**Point defects in crystals that contain tungsten: density of states near the Fermi level and defect formation energy**

For 16 point defects in crystals that contain tungsten, the table gives the density of states near the Fermi level and defect formation energy as rev-vdW-DF2 calculations in Quantum ESPRESSO yield them.

```json
[
  {"crystal": "TaWSe3S", "crystal structure": "P3m1", "defect": "W-on-Se antisite (site 1 of 3), cell of 24 atoms", "DOS within 0.4 eV of the Fermi level (states/eV per atom)": 0.505, "defect formation energy (eV)": 5.03},
  {"crystal": "TiWTe2Se2", "crystal structure": "P-6m2", "defect": "F interstitial, cell of 25 atoms", "DOS within 0.4 eV of the Fermi level (states/eV per atom)": 0.469, "defect formation energy (eV)": -1.61},
  {"crystal": "TaWTeS3", "crystal structure": "P3m1", "defect": "W-on-S antisite (site 2 of 3), cell of 24 atoms", "DOS within 0.4 eV of the Fermi level (states/eV per atom)": 0.412, "defect formation energy (eV)": 4.37},
  {"crystal": "HfWTe2S2", "crystal structure": "P-6m2", "defect": "S vacancy, cell of 23 atoms", "DOS within 0.4 eV of the Fermi level (states/eV per atom)": 0.351, "defect formation energy (eV)": 2.51},
  {"crystal": "Nb2WMoS8", "crystal structure": "Pmm2", "defect": "Mo-on-S antisite (site 4 of 4), cell of 24 atoms", "DOS within 0.4 eV of the Fermi level (states/eV per atom)": 0.451, "defect formation energy (eV)": 3.79},
  {"crystal": "TaWTe4", "crystal structure": "P-6m2", "defect": "W interstitial, cell of 25 atoms", "DOS within 0.4 eV of the Fermi level (states/eV per atom)": 0.538, "defect formation energy (eV)": 2.55},
  {"crystal": "WC", "crystal structure": "R3m", "defect": "C vacancy (site 1 of 2), cell of 27 atoms", "DOS within 0.4 eV of the Fermi level (states/eV per atom)": 0.419, "defect formation energy (eV)": 0.02},
  {"crystal": "NbWTeSe3", "crystal structure": "P3m1", "defect": "Te-on-Nb antisite, cell of 24 atoms", "DOS within 0.4 eV of the Fermi level (states/eV per atom)": 0.320, "defect formation energy (eV)": 4.28},
  {"crystal": "ZrWSb2Cl2", "crystal structure": "P-6m2", "defect": "W-on-Sb antisite, cell of 24 atoms", "DOS within 0.4 eV of the Fermi level (states/eV per atom)": 0.310, "defect formation energy (eV)": 1.32},
  {"crystal": "HfWSe2S2", "crystal structure": "P3m1", "defect": "Se vacancy (next to 3 Hf), cell of 23 atoms", "DOS within 0.4 eV of the Fermi level (states/eV per atom)": 0.258, "defect formation energy (eV)": 2.09},
  {"crystal": "NbW2MoSe8", "crystal structure": "P-6m2", "defect": "Mo-on-W antisite, cell of 36 atoms", "DOS within 0.4 eV of the Fermi level (states/eV per atom)": 0.254, "defect formation energy (eV)": -0.41},
  {"crystal": "TaW2MoSe8", "crystal structure": "Pmm2", "defect": "W-on-Se antisite (site 1 of 4), cell of 24 atoms", "DOS within 0.4 eV of the Fermi level (states/eV per atom)": 0.103, "defect formation energy (eV)": 4.24},
  {"crystal": "NbWTe2S2", "crystal structure": "P-6m2", "defect": "Te interstitial, cell of 25 atoms", "DOS within 0.4 eV of the Fermi level (states/eV per atom)": 0.422, "defect formation energy (eV)": 3.70},
  {"crystal": "NbWSe4", "crystal structure": "P-6m2", "defect": "Se vacancy (next to 3 Nb), cell of 23 atoms", "DOS within 0.4 eV of the Fermi level (states/eV per atom)": 0.275, "defect formation energy (eV)": 2.39},
  {"crystal": "Nb2W2Te3Se5", "crystal structure": "P3m1", "defect": "Te-on-Nb antisite (next to 3 Se and 3 Te), cell of 36 atoms", "DOS within 0.4 eV of the Fermi level (states/eV per atom)": 0.362, "defect formation energy (eV)": 3.42},
  {"crystal": "TaWSe4", "crystal structure": "P-6m2", "defect": "Se-on-W antisite, cell of 24 atoms", "DOS within 0.4 eV of the Fermi level (states/eV per atom)": 0.529, "defect formation energy (eV)": 4.13}
]
```

Of all entries, the W interstitial in TaWTe4 shows the highest density of states near the Fermi level (0.538 states/eV per atom), while the W-on-Se antisite in TaW2MoSe8 shows the lowest (0.103 states/eV per atom). The density of states near the Fermi level and the defect formation energy show no clear relation in this table. With almost equal density of states near the Fermi level (0.419 states/eV per atom for the C vacancy in WC, 0.422 states/eV per atom for the Te interstitial in NbWTe2S2), the two crystals still reach quite different values of defect formation energy, 0.02 eV and 3.70 eV. All defects here are neutral. Their energies assume that atoms are exchanged with the pure elements.